Runs with r2SCAN in the unnamed plane-wave code give the basal-plane products of resistivity and mean free path of 16 crystals that contain gold shown below. Unlike the other values, the mean atomic mass follows directly from the formula.

| crystal | basal-plane product of resistivity and mean free path (×10⁻¹⁶ Ω m²) | mean atomic mass (u) |
|---|---|---|
| Al3AuRu2 (P4/mmm) | 12.691 | 80.01 |
| Cu2AgAu (I4/mmm) | 8.311 | 107.98 |
| In2Ni2Au (P3m1) | 8.531 | 108.80 |
| MgAu (P4/nmm) | 9.113 | 110.64 |
| In4CuAu (P4/mmm) | 11.132 | 119.97 |
| In4AgAu (P4/mmm) | 11.057 | 127.35 |
| AgAuPdSn2 (P3m1) | 12.351 | 129.74 |
| AuPd2Sn (P-6m2) | 17.461 | 132.13 |
| InAuSn2 (P4/mmm) | 8.825 | 137.30 |
| InCuAu2 (I4/mmm) | 8.848 | 143.08 |
| In2AgAu2 (P-3m1) | 14.036 | 146.29 |
| In3Au2 (P-3m1) | 10.329 | 147.68 |
| AgAu2Sn (P4/mmm) | 12.268 | 155.13 |
| Au5Pd (R32) | 8.968 | 181.88 |
| Hf2Au (I4/mmm) | 19.386 | 184.65 |
| TaAu (P4/nmm) | 7.356 | 188.96 |

No clear trend links mean atomic mass to basal-plane product of resistivity and mean free path in this table.